Computed net spin moment per atom and degree of spin polarisation near the Fermi level of crystals of space group R-3m

Calculated net spin moment per atom and degree of spin polarisation near the Fermi level are given here for 15 crystals of space group R-3m. The method is LDA, and the program is GPAW 26.7.0. The crystal structures had been relaxed beforehand with PBEsol. The column of mean atomic mass needs no calculation. The formula fixes it.

```
crystal     mean atomic mass (u)  net moment per atom (μB)  degree of spin polarisation (%)
LiNiO2                     24.41                       0.2                             98.4
CoPd                       82.68                       1.1                             72.9
Co5Cu3                     60.66                       1.0                             71.1
FePd                       81.13                       1.6                             65.9
Hf2FePt3                  166.34                       0.3                             60.6
Mn2Co3S2                   50.11                       1.0                             58.2
Co3Pb2                    118.24                       0.7                             56.3
FeCoS2                     44.72                       0.8                             54.0
Fe2SeO                     51.66                       1.5                             51.6
MnFe3                      55.62                       1.7                             41.2
FeNi                       57.27                       1.5                             27.6
Mn2GaNi4Pb                 77.70                       1.0                             20.1
Nb2FePt3                  137.82                       0.4                             17.6
Co3PtGeS2                  72.66                       0.2                              1.3
MnFeCo3Ni3                 57.96                       1.2                              0.4
```

No clear link between the degree of spin polarisation near the Fermi level and the net spin moment per atom appears in these data. Of the crystals in the table, LiNiO2 has the highest degree of spin polarisation near the Fermi level, at 98.4 %. The lowest degree of spin polarisation near the Fermi level belongs to MnFeCo3Ni3, at 0.4 %. In the table, 3 crystals contain platinum. Their mean degree of spin polarisation near the Fermi level is 26.5 %, against 51.5 % for the rest.